Calculations with VASP at the PBE+U level yielded the maximum atomic spin moment, volume per atom and formation energy reported below for 11 crystals that contain phosphorus. The mean atomic mass given in the table follows from the composition alone and does not depend on the calculations.

```
crystal            max. spin moment of an atom (μB)  volume per atom (Å³)  formation energy (eV/atom)  mean atomic mass (u)
Ni6SbPO12 (F-43m)                              1.68                 10.44                      -1.547                 34.84
NiAg2P2O7 (C2/c)                               1.81                 14.44                      -1.895                 37.36
CsNiP3O9 (P-6c2)                               1.85                 14.66                      -2.501                 30.61
NiP3O9 (R3)                                    2.27                 16.25                      -2.286                 22.74
CsCoPO4 (P2_1)                                 2.71                 17.42                      -2.387                 40.97
RbCrPO4 (Pna2_1)                               3.73                 16.34                      -2.517                 33.20
MnZn3P2O9 (C2/m)                               4.66                 11.86                      -2.332                 30.47
NaMnP3O9 (P-6c2)                               4.67                 13.47                      -2.622                 22.49
Eu2Zn2P3 (C2/m)                                6.72                 21.64                      -0.826                 75.37
Gd4Mn2P5 (P-3m1)                               6.90                 20.55                      -1.216                 81.25
GdPt2P2 (P4/nmm)                               6.90                 17.53                      -0.937                121.87
```

The volume per atom ranges from 10.44 Å³ for Ni6SbPO12 to 21.64 Å³ for Eu2Zn2P3. A higher mean atomic mass is mostly found in crystals whose volume per atom is also larger. For NiP3O9 and Ni6SbPO12 the tendency does not hold. With 16.25 Å³, the volume per atom of NiP3O9 is larger than the 10.44 Å³ of Ni6SbPO12, yet its mean atomic mass, 22.74 u, is lower than 34.84 u. For the 8 crystals that contain oxygen, the mean volume per atom amounts to 14.36 Å³, whereas the other crystals have a mean of 19.91 Å³. With volumes per atom of 17.42 Å³ and 17.53 Å³, CsCoPO4 and GdPt2P2 are nearly alike in this respect, whereas their mean atomic masses, 40.97 u and 121.87 u, are clearly not.